**Minimum direct gap, maximum zone-centre phonon frequency without LO shift, elastic constant C44 and elastic constant C13 in crystals of space group I-4m2**

The minimum direct gap, maximum zone-centre phonon frequency without LO shift, elastic constant C44 and elastic constant C13 of 7 crystals of space group I-4m2 were calculated with PBE in VASP and are tabulated below.

```
crystal      minimum direct gap (eV)  max. phonon at Γ, no LO shift (cm⁻¹)  C44 (GPa)  C13 (GPa)
Al3Sb2P                         0.82                                373.64       40.9         42
LuYV2O8                         2.85                                883.91       45.2         85
Si2Sn                           0.34                                426.92       52.0         43
Al2GaAs2P                       1.30                                404.61       54.2         50
Al3AsP2                         1.88                                430.16       57.1         57
Ti3NiPt2Ge3                     0.78                                283.80       83.8        121
HfSi2SnO8                       2.63                                969.13       92.0        138
```

Among these crystals the elastic constant C13 is highest for HfSi2SnO8 (138 GPa) and lowest for Al3Sb2P (42 GPa). The elastic constant C44 broadly follows the elastic constant C13: crystals whose elastic constant C13 is higher mostly have a higher elastic constant C44. Although the elastic constant C13 of LuYV2O8 is higher than that of Al2GaAs2P (85 GPa against 50 GPa), its elastic constant C44 is lower (45.2 GPa against 54.2 GPa). The mean elastic constant C13 is 50 GPa for the 3 crystals that contain phosphorus and 97 GPa for the remainder.